## Crystals that contain oxygen: formation energy and mean nearest-neighbour distance

The formation energy and mean nearest-neighbour distance shown here for 16 crystals that contain oxygen are calculated values. VASP 6.6.1 was used, with PW91 as the method.

| crystal | formation energy (eV/atom) | mean nearest-neighbour distance (Å) |
|---|---|---|
| CaSnB2O6 (R-3) | -2.522 | 1.56 |
| W2MoO9 (Cmmm) | -2.143 | 1.92 |
| ZrHfSiGeO8 (Pmmm) | -2.687 | 1.94 |
| VMnCr4O8 (F-43m) | -1.858 | 1.99 |
| KLiTaNbO6 (R3) | -2.675 | 2.01 |
| ScTaO4 (P-4m2) | -3.144 | 2.02 |
| MgZnSnO4 (Imma) | -1.915 | 2.03 |
| CaCoO2 (P4/mmm) | -1.957 | 2.04 |
| MgSc2O4 (spinel) | -3.388 | 2.07 |
| Mg2ScNbO6 (P4/mmm) | -2.460 | 2.09 |
| Li3AuO (Pm-3m) | -1.265 | 2.15 |
| HfO2 (fluorite) | -3.580 | 2.20 |
| HfMoCO (P3m1) | -1.028 | 2.23 |
| BaSrHf2O6 (P4/mmm) | -3.471 | 2.25 |
| Ba2ZrHfO6 (Fm-3m) | -3.429 | 2.28 |
| SrFeO2 (P4/mmm) | -1.553 | 2.39 |

In this table, mean nearest-neighbour distance and formation energy do not appear to be related in any clear way. The mean nearest-neighbour distance of ScTaO4, 2.02 Å, is close to that of CaCoO2, 2.04 Å. The formation energy, however, is -3.144 eV/atom for ScTaO4 and -1.957 eV/atom for CaCoO2. The largest mean nearest-neighbour distance in the table is found for SrFeO2 (2.39 Å), the smallest for CaSnB2O6 (1.56 Å).

Calculations like these leave open whether all listed crystals can be made, since some of them exist only on paper.